### Table of effective electron mass and formation energy for crystals that contain indium

We calculated the effective electron mass and formation energy of 13 crystals that contain indium with PBEsol. The calculations were run in GPAW 26.7.0, and the results are collected in the table below. Unlike the other columns, the mean atomic mass was not calculated but simply taken from the formula.

```
crystal,electron mass (mₑ),formation energy (eV/atom),mean atomic mass (u)
InAg7S4 (C2/m),0.178,-0.009,83.18
Al2GaInSb4 (P1),0.040,-0.110,90.69
Al3InSb2As2 (Pm),0.117,-0.218,73.64
In8AsP7 (Fmm2),0.035,-0.219,75.64
Sc2AlGa4InAs8 (Pm),0.070,-0.377,69.37
GaInSe3 (C2/m),0.276,-0.421,84.29
GaIn3Cd2S8 (C2),0.180,-0.604,63.96
ScAlGaInSe6 (R3),0.091,-0.821,73.03
Cs2LiInBr6 (P4/mmm),0.395,-1.492,86.70
ScInCu2O4 (P2/m),0.666,-1.753,43.86
NbIn2SbO8 (P2),0.369,-1.952,47.69
Al3InSn2O8 (Cm),0.330,-2.155,40.08
InF3 (ReO3 type),0.402,-2.482,42.95
```

Of the crystals listed, ScInCu2O4 has the largest effective electron mass, at 0.666 mₑ, and In8AsP7 has the smallest effective electron mass, at 0.035 mₑ. The formation energy and the effective electron mass tend to run in opposite directions here. Where the formation energy is higher, the effective electron mass is mostly smaller. Compare InAg7S4 with In8AsP7: the formation energy of InAg7S4 is higher (-0.009 eV/atom against -0.219 eV/atom), while its effective electron mass is larger (0.178 mₑ against 0.035 mₑ). This runs against the tendency. Al3InSb2As2 and Sc2AlGa4InAs8 likewise go against the tendency. Of the two, Al3InSb2As2 has the higher formation energy (-0.218 eV/atom, compared with -0.377 eV/atom for Sc2AlGa4InAs8), and still its effective electron mass of 0.117 mₑ is larger than the 0.070 mₑ of Sc2AlGa4InAs8. A mean effective electron mass of 0.455 mₑ is found for the 3 crystals that contain oxygen, against 0.178 mₑ for all other crystals in the table.